Listed below are the density and formation energy of 11 crystals of three elements, as calculated using PBEsol and the GPAW 26.7.0 code.

| crystal | structure | density (g/cm³) | formation energy (eV/atom) |
|---|---|---|---|
| Si2GeC3 | C2/m | 4.03 | 0.506 |
| SrSiB12 | P4/mmm | 2.86 | 0.020 |
| CdSnS2 | I4/mcm | 4.48 | −0.040 |
| Ru6WMo | P-6m2 | 13.32 | −0.061 |
| FeIr2Sn3 | Cmmm | 11.71 | −0.123 |
| CdNiTe2 | R-3m | 8.02 | −0.164 |
| Mg4SiGe | P4/mmm | 2.57 | −0.217 |
| TaSiAs | P4/nmm | 9.90 | −0.586 |
| HfNb3C4 | Pmmn | 9.32 | −0.607 |
| Al5Ni4Pt | P4/mmm | 7.63 | −0.717 |
| Zr3AlN | Pm-3m | 6.07 | −0.985 |

We find no systematic dependence of the density on the formation energy among these crystals. The formation energy is highest for Si2GeC3 (0.506 eV/atom) and lowest for Zr3AlN (−0.985 eV/atom).